The numbers below are calculated, not measured: volume per atom, maximum zone-centre phonon frequency without LO shift and density for 11 crystals of three elements, obtained with PBEsol in VASP. Only the mean atomic mass is not a result of the calculations, since it is just the formula weight divided by the number of atoms.

| crystal | volume per atom (Å³) | max. phonon at Γ, no LO shift (cm⁻¹) | density (g/cm³) | mean atomic mass (u) |
|---|---|---|---|---|
| CdGeP2 (I-42d) | 22.16 | 377 | 4.627 | 61.7 |
| PbBrF (P4/nmm) | 21.59 | 263 | 7.847 | 102.0 |
| SrPH (R3m) | 20.02 | 2095 | 3.307 | 39.9 |
| ZnAg2Ge (F-43m) | 16.67 | 132 | 8.812 | 88.4 |
| Ti3Cu2Mo (P4/mmm) | 14.48 | 273 | 7.006 | 61.1 |
| SrTiN2 (P4/nmm) | 14.24 | 812 | 4.767 | 40.9 |
| NbAsO5 (P4/nmm) | 12.99 | 983 | 4.527 | 35.4 |
| TiCu4Ru (F-43m) | 12.32 | 404 | 9.052 | 67.2 |
| LiZnCu2 (Heusler) | 12.05 | 431 | 6.871 | 49.9 |
| MnFeNi6 (P4/mmm) | 10.72 | 294 | 8.964 | 57.9 |
| ZrSiO4 (R-3m) | 9.36 | 622 | 5.417 | 30.6 |

On the whole, mean atomic mass and maximum zone-centre phonon frequency without LO shift move in opposite directions here. Where the mean atomic mass is higher, the maximum zone-centre phonon frequency without LO shift is usually lower. Compare SrPH with ZrSiO4. Although SrPH has the higher mean atomic mass, 39.9 u against 30.6 u, its maximum zone-centre phonon frequency without LO shift of 2095 cm⁻¹ is higher than that of ZrSiO4, 622 cm⁻¹. A further case is TiCu4Ru against Ti3Cu2Mo. With 67.2 u against 61.1 u, TiCu4Ru has the higher mean atomic mass, but its maximum zone-centre phonon frequency without LO shift is higher: 404 cm⁻¹ against 273 cm⁻¹.